For 8 films with (11-20) faces, minimum direct gap and ionisation energy were calculated with HSE06, using the unnamed code. The table gives the results. Geometries were taken from LDA relaxations done before these calculations.

<table>
<tr><th>crystal</th><th>crystal structure</th><th>film</th><th>minimum direct gap (eV)</th><th>ionisation energy (eV)</th></tr>
<tr><td>MgSnN2(11-20)</td><td>R3m</td><td>10.1 Å</td><td>1.19</td><td>5.5</td></tr>
<tr><td>GaSb(11-20)</td><td>–</td><td>8 Å, Sb at the surface</td><td>1.83</td><td>5.1</td></tr>
<tr><td>Ga2SbAs(11-20)</td><td>–</td><td>8 Å, As at the surface</td><td>2.01</td><td>5.4</td></tr>
<tr><td>Ga2SbP(11-20)</td><td>–</td><td>8 Å, P at the surface</td><td>2.09</td><td>5.6</td></tr>
<tr><td>Si2Ge3Sn(11-20)</td><td>P3m1</td><td>4.0 Å, H-capped</td><td>2.74</td><td>5.3</td></tr>
<tr><td>In2S3(11-20)</td><td>R-3</td><td>6.5 Å</td><td>2.80</td><td>7.0</td></tr>
<tr><td>Zn2AsBr(11-20)</td><td>R3m</td><td>4.0 Å</td><td>3.62</td><td>6.2</td></tr>
<tr><td>ScInO3(11-20)</td><td>R-3</td><td>10.7 Å</td><td>3.96</td><td>7.5</td></tr>
</table>

Mostly, the ionisation energy is higher in crystals whose minimum direct gap is larger. Against the trend, Si2Ge3Sn(11-20) has a larger minimum direct gap than MgSnN2(11-20), 2.74 eV against 1.19 eV, and an ionisation energy that is lower, 5.3 eV against 5.5 eV.

Averaged over the 3 crystals that contain gallium, the ionisation energy comes to 5.4 eV. Over the others it comes to 6.3 eV. The ionisation energy ranges from 5.1 eV for GaSb(11-20) to 7.5 eV for ScInO3(11-20).